We calculate the shear modulus, Poisson's ratio and density of 18 crystals that contain titanium with SevenNet-l3i5, using SevenNet 0.13.0, and collect the results in the table below.

```json
[
  {"crystal": "TiTaVC3 (Imm2)", "shear modulus (GPa)": 170, "Poisson's ratio": 0.2614, "density (g/cm³)": 8.55},
  {"crystal": "TiTaWC3 (Imm2)", "shear modulus (GPa)": 132, "Poisson's ratio": 0.3118, "density (g/cm³)": 11.62},
  {"crystal": "ZrTi2VN4 (C2/m)", "shear modulus (GPa)": 129, "Poisson's ratio": 0.2920, "density (g/cm³)": 6.06},
  {"crystal": "HfTi4NbN6 (P3m1)", "shear modulus (GPa)": 121, "Poisson's ratio": 0.3068, "density (g/cm³)": 7.42},
  {"crystal": "TiMo3N4 (P2/m)", "shear modulus (GPa)": 119, "Poisson's ratio": 0.3296, "density (g/cm³)": 8.06},
  {"crystal": "HfTiSn2O8 (C2/m)", "shear modulus (GPa)": 90, "Poisson's ratio": 0.2955, "density (g/cm³)": 6.72},
  {"crystal": "TiV3O8 (C2/m)", "shear modulus (GPa)": 85, "Poisson's ratio": 0.3280, "density (g/cm³)": 4.36},
  {"crystal": "HfTiN2O (Cc)", "shear modulus (GPa)": 84, "Poisson's ratio": 0.3215, "density (g/cm³)": 7.70},
  {"crystal": "Hf2TiRuO8 (P2)", "shear modulus (GPa)": 61, "Poisson's ratio": 0.3512, "density (g/cm³)": 7.61},
  {"crystal": "TiIrRu2Si4 (Pm)", "shear modulus (GPa)": 51, "Poisson's ratio": 0.3795, "density (g/cm³)": 8.45},
  {"crystal": "Ti2RuMo (P4/mmm)", "shear modulus (GPa)": 49, "Poisson's ratio": 0.3804, "density (g/cm³)": 8.02},
  {"crystal": "NaLiTi4O8 (F-43m)", "shear modulus (GPa)": 45, "Poisson's ratio": 0.3397, "density (g/cm³)": 3.65},
  {"crystal": "TiCoNiSi6 (Imm2)", "shear modulus (GPa)": 45, "Poisson's ratio": 0.3503, "density (g/cm³)": 4.39},
  {"crystal": "TiAlBi2O6 (R3)", "shear modulus (GPa)": 41, "Poisson's ratio": 0.3216, "density (g/cm³)": 8.21},
  {"crystal": "SrTiO3 (R3m)", "shear modulus (GPa)": 41, "Poisson's ratio": 0.3455, "density (g/cm³)": 4.93},
  {"crystal": "Hf2TiNbO8 (Cm)", "shear modulus (GPa)": 41, "Poisson's ratio": 0.3901, "density (g/cm³)": 6.42},
  {"crystal": "Zr2HfTiN2 (Pm)", "shear modulus (GPa)": 32, "Poisson's ratio": 0.4132, "density (g/cm³)": 7.94},
  {"crystal": "Ti2CuPt (P4/mmm)", "shear modulus (GPa)": 19, "Poisson's ratio": 0.4394, "density (g/cm³)": 9.66}
]
```

TiTaWC3 has the highest density in the table, 11.62 g/cm³, and NaLiTi4O8 has the lowest, 3.65 g/cm³. Knowing the shear modulus of a crystal here tells you little about its density. Averaged over the 8 crystals that contain oxygen, the density comes to 6.20 g/cm³. The other crystals give a mean of 8.02 g/cm³. With shear moduli of 85 GPa and 84 GPa, TiV3O8 and HfTiN2O are close in shear modulus, yet their densities (4.36 g/cm³ against 7.70 g/cm³) are clearly apart. Keep in mind that the calculations say nothing about whether each crystal can actually be made, and some exist only on paper.